The table lists the volume per atom and lattice parameter b of 7 crystals of space group Pm that contain silicon. All values were calculated with PET-OMAD-S in UPET.

```
crystal     volume per atom (Å³)  b (Å)
Si4GeSnP8                   20.9  3.618
Zr2HfTiSi4                  16.5  3.722
ZrTi2MoSi4                  15.0  3.720
Ti3NbSi4                    14.6  3.646
WSiO5                       13.5  3.247
CoNi2PtSi4                  12.5  3.398
ZrSi2GeO8                    9.4  2.875
```

The largest volume per atom in the table is that of Si4GeSnP8, 20.9 Å³. The smallest is that of ZrSi2GeO8, 9.4 Å³. The lattice parameter b and the volume per atom tend to rise together. Compare ZrTi2MoSi4 and Si4GeSnP8. The lattice parameter b is 3.720 Å for ZrTi2MoSi4 and 3.618 Å for Si4GeSnP8. The volume per atom of ZrTi2MoSi4, 15.0 Å³, is nevertheless smaller than that of Si4GeSnP8, 20.9 Å³. Si4GeSnP8 and Ti3NbSi4 are close in lattice parameter b (3.618 Å, 3.646 Å) but not in volume per atom (20.9 Å³, 14.6 Å³).